Table of net spin moment per atom outside the frozen 4f shells and formation energy for crystals that contain magnesium

Calculated quantities: net spin moment per atom outside the frozen 4f shells and formation energy. Set: 9 crystals that contain magnesium. Method: PBE. Program: VASP.

| crystal | structure | net moment per atom, without frozen 4f (μB) | formation energy (eV/atom) |
|---|---|---|---|
| Er2MgNi2 | P4/mbm | 0.000 | −0.403 |
| Ho14Mg6CoRh3 | Cm | 0.000 | −0.327 |
| Er2Mg9Mn4Pb8 | Cm | 0.257 | 0.127 |
| Ho2Mg17Co4 | I-42m | 0.000 | 0.011 |
| Dy4MgMn | F-43m | 0.256 | 0.033 |
| Nd6MgMnCo | Immm | 0.246 | 0.016 |
| Dy2MgMn2 | P4/mbm | 1.025 | 0.116 |
| PrMg2NiAu | P4/nmm | 0.000 | −0.295 |
| NdMg2Ni9 | R-3m | 0.184 | −0.251 |

On the whole, net spin moment per atom outside the frozen 4f shells follows formation energy. Entries with a higher formation energy mostly show a larger net spin moment per atom outside the frozen 4f shells. The tendency does not hold for Er2Mg9Mn4Pb8 compared with Dy2MgMn2. Although the formation energy of Er2Mg9Mn4Pb8 is higher (0.127 eV/atom against 0.116 eV/atom), its net spin moment per atom outside the frozen 4f shells, 0.257 μB, is smaller than the 1.025 μB of Dy2MgMn2. Mean formation energy: 0.073 eV/atom for the 4 crystals that contain manganese, −0.253 eV/atom for the remaining crystals. Of all entries, Er2Mg9Mn4Pb8 has the highest formation energy, 0.127 eV/atom, and Er2MgNi2 the lowest, −0.403 eV/atom.